This table contains calculated maximum atomic spin moments for 9 crystals that contain nickel. Method: PBEsol. Code: FLEUR. All calculations use structures previously relaxed with r2SCAN. The mean atomic mass is fixed by the formula and does not depend on the calculations.

| crystal | max. spin moment of an atom (μB) | mean atomic mass (u) |
|---|---|---|
| LiNiO2 (R-3m) | 0.76 | 24 |
| MgNi2O4 (spinel) | 0.77 | 29 |
| Co2NiO4 (spinel) | 1.23 | 34 |
| TiNiO3 (R-3) | 1.53 | 31 |
| In2NiO4 (spinel) | 1.56 | 50 |
| CoNi3 (Cu3Au type) | 1.73 | 59 |
| MnNi3 (I4/mmm) | 3.10 | 58 |
| MnNi3 (Cu3Au type) | 3.11 | 58 |
| MnNi2O4 (spinel) | 3.28 | 34 |

- The table shows a broad positive relation between mean atomic mass and maximum atomic spin moment: a higher mean atomic mass usually accompanies a larger maximum atomic spin moment.
- A deviation: CoNi3 has mean atomic mass 59 u and maximum atomic spin moment 1.73 μB, while MnNi2O4 has mean atomic mass 34 u and maximum atomic spin moment 3.28 μB. Although the mean atomic mass of CoNi3 is higher, its maximum atomic spin moment is smaller.
- Of the crystals listed, MnNi2O4 has the largest maximum atomic spin moment (3.28 μB) and LiNiO2 the smallest (0.76 μB).